The volume per atom and density in this table rest on calculations with r2SCAN+SOC in the unnamed code and cover 14 crystals of space group P6_3/mmc. The formula gives the mean atomic mass directly. It is not an outcome of the calculations.

| crystal | mean atomic mass (u) | volume per atom (Å³) | density (g/cm³) |
|---|---|---|---|
| Ti3Al3C5 | 25.87 | 10.638 | 4.039 |
| Na2MgHg | 67.72 | 26.027 | 4.321 |
| Ti2AlN | 34.18 | 13.064 | 4.345 |
| Zr3Al3C5 | 37.70 | 12.197 | 5.132 |
| RbBiTe2 | 137.41 | 39.433 | 5.787 |
| Zr2S | 71.50 | 20.439 | 5.809 |
| MgCd3 | 90.38 | 21.000 | 7.147 |
| Al3Ir | 68.29 | 15.273 | 7.425 |
| LiAuTe | 110.50 | 23.843 | 7.696 |
| Nb2InC | 78.16 | 15.830 | 8.199 |
| MgAg3 | 86.98 | 17.433 | 8.285 |
| Hf3Al3C5 | 61.50 | 11.861 | 8.610 |
| Ni3Sb | 74.46 | 12.561 | 9.844 |
| MgWN2 | 59.04 | 9.676 | 10.132 |

At 39.433 Å³, the volume per atom of RbBiTe2 is the largest in the table. The smallest volume per atom belongs to MgWN2, with 9.676 Å³. A higher mean atomic mass generally goes along with a larger volume per atom in this table, although the trend is not strict. Compared with Na2MgHg, Nb2InC has a higher mean atomic mass (78.16 u against 67.72 u) and still a volume per atom that is smaller (15.830 Å³ against 26.027 Å³). The tendency fails for Hf3Al3C5 and Ti2AlN too. Here Hf3Al3C5 has the higher mean atomic mass, 61.50 u against 34.18 u, but its volume per atom (11.861 Å³) is smaller than that of Ti2AlN (13.064 Å³). The 5 crystals that contain aluminium have a mean volume per atom of 12.607 Å³, the others a mean of 20.694 Å³.